### Sheets that contain selenium: ionisation energy, electron affinity and band gap

The table contains 9 sheets that contain selenium together with their ionisation energy, electron affinity and band gap, which were calculated with MS2 in VASP 6.6.1. Before these calculations, all structures had been relaxed with PBE+D3(BJ).

| crystal | form | ionisation energy (eV) | electron affinity (eV) | band gap (eV) |
|---|---|---|---|---|
| SnSe2 | single layer | 6.2 | 5.13 | 1.0 |
| GeSn2Se6 | 3 layers | 6.0 | 5.38 | 0.6 |
| ZrSe2 | 4 layers | 5.8 | 5.33 | 0.4 |
| ZrHfSe4 | 2 layers | 5.7 | 5.21 | 0.5 |
| ZnPbSe2 | 4 layers | 5.6 | 4.73 | 0.9 |
| WMoSe2S2 | single layer | 5.6 | 3.97 | 1.6 |
| MoSe2 | 3 layers | 5.2 | 4.12 | 1.0 |
| BiSbTe2Se | 2 layers | 4.9 | 4.49 | 0.4 |
| MoSeS | 2 layers | 4.8 | 3.75 | 1.0 |

I found that a larger electron affinity usually went together with a higher ionisation energy. The trend was broken by ZrSe2 and SnSe2: although the electron affinity of ZrSe2 (5.33 eV) was larger than that of SnSe2 (5.13 eV), its ionisation energy (5.8 eV) was lower than that of SnSe2 (6.2 eV). The largest electron affinity in the table was found for GeSn2Se6, at 5.38 eV, while the smallest electron affinity was that of MoSeS, at 3.75 eV.